Calculated band gaps of crystals that contain strontium

The table below lists the band gaps of 12 crystals that contain strontium, as calculated with LDA in GPAW. The structures used here were obtained beforehand by relaxation with r2SCAN. The mean atomic mass is determined by the formula alone and does not come from the calculations.

```
crystal              mean atomic mass (u)  band gap (eV)
SrZrPI (R3m)                        84.18            0.0
Sr2CaS3 (P-3m1)                     51.92            2.3
Sr2ZrSnO6 (I4/m)                    48.12            4.0
BaSr2Sn3O9 (P4/mmm)                 54.18            1.0
Sr2ZrTiO6 (I4/m)                    41.03            2.5
SrBi2S6 (P-31m)                     77.55            0.0
SrPd2Sb2 (I4/mmm)                  108.80            0.0
BaSr2Ti3O9 (P-3m1)                  40.01            1.7
SrSbP (P4/nmm)                      80.12            0.0
SrGe2 (CdI2 type)                   77.63            0.0
Sr2HfTiO6 (Pmm2)                    49.76            2.2
SrTiO3 (P6_3/mmc)                   36.70            1.8
```

As a rule, the crystals with the higher mean atomic mass are those with the smaller band gap. This does not hold for Sr2CaS3 and BaSr2Ti3O9. The mean atomic mass of Sr2CaS3 is higher (51.92 u against 40.01 u), but its band gap is larger (2.3 eV against 1.7 eV). Averaged over the 6 crystals that contain oxygen, the band gap is 2.2 eV, and averaged over the others, 0.4 eV.